This table records the lattice parameter c, band gap and mean nearest-neighbour distance obtained for 6 crystals with the rutile structure. All values were calculated with rSCAN in VASP.

| crystal | c (Å) | band gap (eV) | mean nearest-neighbour distance (Å) |
|---|---|---|---|
| SiO2 | 2.67 | 6.48 | 1.759 |
| HfO2 | 3.20 | 4.53 | 2.075 |
| ZrO2 | 3.26 | 4.09 | 2.102 |
| TiO2 | 2.96 | 2.15 | 1.950 |
| IrS2 | 3.69 | 0.00 | 2.331 |
| IrO2 | 3.17 | 0.00 | 1.965 |

Ranking the entries by mean nearest-neighbour distance and by lattice parameter c gave the same sequence in every position. At 2.331 Å, IrS2 showed the largest mean nearest-neighbour distance of the table. SiO2 showed the smallest mean nearest-neighbour distance, at 1.759 Å.